# A table of volume per atom and density for crystals of space group Pm

The table below lists the volume per atom and density of 10 crystals of space group Pm, all calculated with PBEsol in the unnamed code.

```json
[
  {"crystal": "Al2Ga4Sb2PN3", "volume per atom (Å³)": 18.18, "density (g/cm³)": 4.9},
  {"crystal": "TaCo4Ni3Si4", "volume per atom (Å³)": 11.23, "density (g/cm³)": 8.7},
  {"crystal": "Ta7NbC2N2", "volume per atom (Å³)": 13.44, "density (g/cm³)": 14.5},
  {"crystal": "FePt3B4", "volume per atom (Å³)": 9.90, "density (g/cm³)": 14.4},
  {"crystal": "GaIn3SbN3", "volume per atom (Å³)": 17.53, "density (g/cm³)": 6.8},
  {"crystal": "Nb3Al5Co4", "volume per atom (Å³)": 13.70, "density (g/cm³)": 6.6},
  {"crystal": "Cd4Te3S", "volume per atom (Å³)": 31.56, "density (g/cm³)": 5.7},
  {"crystal": "GaInAsP", "volume per atom (Å³)": 23.94, "density (g/cm³)": 5.0},
  {"crystal": "Ni6PtIrSi8", "volume per atom (Å³)": 12.54, "density (g/cm³)": 8.0},
  {"crystal": "Zr2NbCN2", "volume per atom (Å³)": 12.52, "density (g/cm³)": 7.0}
]
```

Crystals with a higher density tend to have a smaller volume per atom, though there are exceptions. Counterexample: Ta7NbC2N2, density 14.5 g/cm³, volume per atom 13.44 Å³, against TaCo4Ni3Si4, density 8.7 g/cm³, volume per atom 11.23 Å³. The density is higher for Ta7NbC2N2, the volume per atom larger. The higher density of Ta7NbC2N2 compared with TaCo4Ni3Si4 is explained by atomic mass. Its atoms average 117.63 u, against 58.76 u for TaCo4Ni3Si4, which more than offsets its larger volume per atom. Density is simply mean atomic mass over volume per atom.